## The estimated Vickers hardness and mean nearest-neighbour distance of crystals that contain silicon

Calculations with SevenNet-l3i5 in SevenNet give the estimated Vickers hardness and mean nearest-neighbour distance of the 11 crystals that contain silicon listed below.

\begin{tabular}{lrrr}
\hline
crystal & structure & estimated Vickers hardness (GPa) & mean nearest-neighbour distance (Å) \\
\hline
Si7GeC8 & R3m & 19 & 1.902 \\
Si4Ge3C & P-43m & 6 & 2.127 \\
SiC & wurtzite & 19 & 1.892 \\
Si3Ge2SnN8 & C2 & 14 & 1.783 \\
Si4GeC3 & P-43m & 11 & 1.999 \\
Si2Ge3Sn & Pmn2\_1 & 4 & 2.446 \\
Si7C & Pmm2 & 7 & 2.151 \\
SiGe2Sn3N8 & C2 & 9 & 1.861 \\
Si4GeSnN8 & P1 & 16 & 1.772 \\
Si7Sn & Pmm2 & 6 & 2.403 \\
Si11C & P3m1 & 7 & 2.243 \\
\hline
\end{tabular}

There is a tendency for the mean nearest-neighbour distance to be smaller in crystals whose estimated Vickers hardness is higher. Si7GeC8 and Si3Ge2SnN8 go against the tendency. With 19 GPa against 14 GPa, the estimated Vickers hardness of Si7GeC8 is higher, while its mean nearest-neighbour distance, 1.902 Å, is larger than that of Si3Ge2SnN8, 1.783 Å.